For 12 point defects in crystals that contain tungsten we list here the defect formation energy, maximum shift of a host atom and outward shift of the neighbours, which were obtained from calculations with SevenNet-0+D3(BJ), carried out in SevenNet 0.13.0.

```
crystal     crystal structure                                                     defect  defect formation energy (eV)  max. shift of a host atom (Å)  mean outward shift of neighbours (Å)
WMoS4                     R3m                               Mo vacancy, cell of 23 atoms                         5.868                            0.1                                -0.050
W2Mo2SeS7                  Cm         W vacancy (next to 4 S and 2 Se), cell of 23 atoms                         4.628                            0.4                                -0.056
W2Mo2Se3S5                 Pm  S-on-Mo antisite (next to 5 S and 1 Se), cell of 24 atoms                         4.435                            0.2                                 0.081
W4Te3S5                    Pm            S-on-W antisite (site 2 of 4), cell of 24 atoms                         4.240                            0.3                                 0.103
WMoSe2S2                 P3m1                          S-on-W antisite, cell of 24 atoms                         3.904                            0.1                                 0.047
W3MoSe5S3                P3m1                 Se vacancy (site 5 of 5), cell of 35 atoms                         3.280                            0.2                                -0.047
W4Se3S5                    Pm                  W vacancy (site 2 of 4), cell of 23 atoms                         3.124                            0.2                                -0.105
W2Se3S                   P3m1                 Se vacancy (site 2 of 3), cell of 23 atoms                         3.026                            0.1                                -0.030
WSe2                 P6_3/mmc                                W vacancy, cell of 23 atoms                         2.872                            0.1                                -0.118
W2TeSe2S                 P3m1        W vacancy (next to 3 Se and 3 Te), cell of 23 atoms                         1.669                            0.2                                -0.040
WMoTe2Se2                P3m1                                W vacancy, cell of 23 atoms                         1.523                            0.3                                 0.016
WMoTeS3                  P3m1           Te-on-S antisite (site 1 of 3), cell of 24 atoms                         1.340                            0.1                                 0.095
```

Among these crystals the defect formation energy is highest for the Mo vacancy in WMoS4, at 5.868 eV, and lowest for the Te-on-S antisite in WMoTeS3, at 1.340 eV. In this table the defect formation energy does not follow the maximum shift of a host atom in any evident manner. Only neutral defects are treated, and each energy is for atoms exchanged with the pure elements.